Computed electron affinity, ionisation energy and minimum direct gap of selected films that contain carbon

This file covers 12 films that contain carbon. Their electron affinity, ionisation energy and minimum direct gap are results of calculations with HSE06 in VASP, not measured values. Before the present calculations, each structure was relaxed with PBEsol.

<table>
<tr><th>crystal</th><th>crystal structure</th><th>film</th><th>electron affinity (eV)</th><th>ionisation energy (eV)</th><th>minimum direct gap (eV)</th></tr>
<tr><td>SiC(10-10)</td><td>P6_3mc</td><td>8.0 Å, H-capped</td><td>1.895</td><td>5.7</td><td>3.8</td></tr>
<tr><td>Sc2CS(11-20)</td><td>P3m1</td><td>5.6 Å</td><td>2.073</td><td>3.8</td><td>1.7</td></tr>
<tr><td>CO2(001)</td><td>P4_12_12</td><td>7.0 Å</td><td>3.036</td><td>10.5</td><td>7.7</td></tr>
<tr><td>TiSiC2(11-20)</td><td>R3m</td><td>6.3 Å</td><td>3.078</td><td>4.7</td><td>1.8</td></tr>
<tr><td>CdCN2(110)</td><td>I-42d</td><td>10.3 Å</td><td>3.202</td><td>6.7</td><td>4.0</td></tr>
<tr><td>TiSi3C4(11-20)</td><td>P3m1</td><td>7.8 Å</td><td>3.732</td><td>5.3</td><td>1.6</td></tr>
<tr><td>VGaC2(11-20)</td><td>P6_3mc</td><td>8.3 Å</td><td>3.803</td><td>4.9</td><td>1.2</td></tr>
<tr><td>Ti2CO2(100)</td><td>I-4m2</td><td>9.8 Å</td><td>3.807</td><td>4.7</td><td>0.9</td></tr>
<tr><td>In2CS(11-20)</td><td>P3m1</td><td>7.6 Å</td><td>4.096</td><td>5.3</td><td>1.2</td></tr>
<tr><td>SiGe5C6(10-10)</td><td>P31m</td><td>14.3 Å</td><td>4.132</td><td>4.8</td><td>1.2</td></tr>
<tr><td>SiSnC2(11-20)</td><td>R3m</td><td>10.0 Å</td><td>4.369</td><td>5.5</td><td>1.4</td></tr>
<tr><td>Si3GeC2(010)</td><td>Cc</td><td>15.2 Å</td><td>4.865</td><td>5.2</td><td>1.0</td></tr>
</table>

Across the table, the electron affinity mostly falls as the minimum direct gap rises, though not in every case. CdCN2(110) and Sc2CS(11-20) run against the tendency: with a minimum direct gap of 4.0 eV against 1.7 eV, CdCN2(110) has the larger minimum direct gap, whereas its electron affinity, 3.202 eV against 2.073 eV, is larger. A further exception concerns SiSnC2(11-20) and Ti2CO2(100). SiSnC2(11-20) has the larger minimum direct gap (1.4 eV against 0.9 eV), yet its electron affinity is larger (4.369 eV against 3.807 eV).